The table below covers 11 molybdenum vacancies. For each one it gives the maximum shift of a host atom, outward shift of the neighbours and defect formation energy as I computed them with r2SCAN+D3(BJ) in VASP.

```
crystal	crystal structure	defect	max. shift of a host atom (Å)	mean outward shift of neighbours (Å)	defect formation energy (eV)
W2Mo2Se7S	P3m1	Mo vacancy (next to 6 Se), cell of 35 atoms	0.02	0.000	5.7
Mo4Se7S	P3m1	Mo vacancy (site 2 of 4), cell of 35 atoms	0.02	0.003	5.7
WMo3Se8	P-6m2	Mo vacancy (site 1 of 2), cell of 35 atoms	0.03	0.012	5.7
MoSe2	P6_3/mmc	Mo vacancy, cell of 23 atoms	0.04	-0.038	5.7
ReMo3S8	Pmm2	Mo vacancy (site 3 of 3), cell of 23 atoms	0.07	-0.002	6.9
MoSeS	P-6m2	Mo vacancy (next to 6 Se), cell of 23 atoms	0.07	-0.068	5.5
NbMo3Se8	P-6m2	Mo vacancy (site 1 of 2), cell of 35 atoms	0.08	0.044	5.8
W2Mo2SeS7	P3m1	Mo vacancy (site 1 of 2), cell of 35 atoms	0.09	0.066	7.1
Mo2TeSe3	P3m1	Mo vacancy (next to 3 Se and 3 Te), cell of 23 atoms	0.11	-0.063	4.0
WMoSeS3	P3m1	Mo vacancy (next to 6 S), cell of 35 atoms	0.15	0.082	7.1
WMoTeSe3	P3m1	Mo vacancy (next to 3 Se and 3 Te), cell of 35 atoms	0.18	-0.029	4.1
```

In this set, the maximum shift of a host atom and the outward shift of the neighbours don't seem to be connected in any obvious way.

The defect energies are for neutral defects, with atoms exchanged with the pure elements.